Summary of substitution energy, distance to the site's neighbours and density of states near the Fermi level across indium-doped crystals

I've put the substitution energy, distance to the site's neighbours and density of states near the Fermi level of 12 indium-doped crystals into the table below. The figures come from r2SCAN calculations run in the unnamed code.

| crystal | crystal structure | defect | substitution energy (eV) | mean distance to neighbours (Å) | DOS within 0.4 eV of the Fermi level (states/eV per atom) |
|---|---|---|---|---|---|
| PtTe2 | CdI2 type | In-doped, cell of 27 atoms | 0.9 | 2.90 | 0.35 |
| Cu3Sn | P6_3/mmc | In-doped, cell of 24 atoms | -0.1 | 2.74 | 0.26 |
| ScS | rock salt | In-doped, cell of 54 atoms | 3.9 | 2.75 | 0.49 |
| Li7Sn2 | Cmmm | In-doped, cell of 36 atoms | 0.9 | 3.04 | 0.19 |
| Si8GeC7 | Pm | In-doped, cell of 32 atoms | 0.8 | 2.19 | 0.01 |
| CuAu3Sn4 | P-3m1 | In-doped, cell of 32 atoms | -0.3 | 2.81 | 0.29 |
| CaRuO3 | P6_322 | In-doped, cell of 30 atoms | 3.6 | 2.24 | 0.54 |
| Co | fcc | In-doped, cell of 27 atoms | 1.2 | 2.59 | 0.71 |
| MnAl12 | Im-3 | In-doped, cell of 26 atoms | 0.7 | 2.85 | 0.29 |
| CoSi | CsCl type | In-doped, cell of 32 atoms | 6.5 | 2.61 | 0.51 |
| Zr5TaGe4 | P4/m | In-doped, cell of 30 atoms | 1.9 | 2.87 | 0.62 |
| Si5Sn | P-3m1 | In-doped, cell of 36 atoms | 0.8 | 2.64 | 0.09 |

In-doped Co has the highest density of states near the Fermi level in the table, at 0.71 states/eV per atom, and In-doped Si8GeC7 the lowest, at 0.01 states/eV per atom. The table suggests that the density of states near the Fermi level tends to be higher in crystals whose substitution energy is higher, at least as a rule. Take In-doped Si8GeC7 and In-doped CuAu3Sn4, which do not fit: the substitution energy of In-doped Si8GeC7 is higher (0.8 eV, against -0.3 eV for In-doped CuAu3Sn4), whilst its density of states near the Fermi level is lower (0.01 states/eV per atom, against 0.29 states/eV per atom). For clarity, the defects are neutral and their energies assume atoms are exchanged with the pure elements.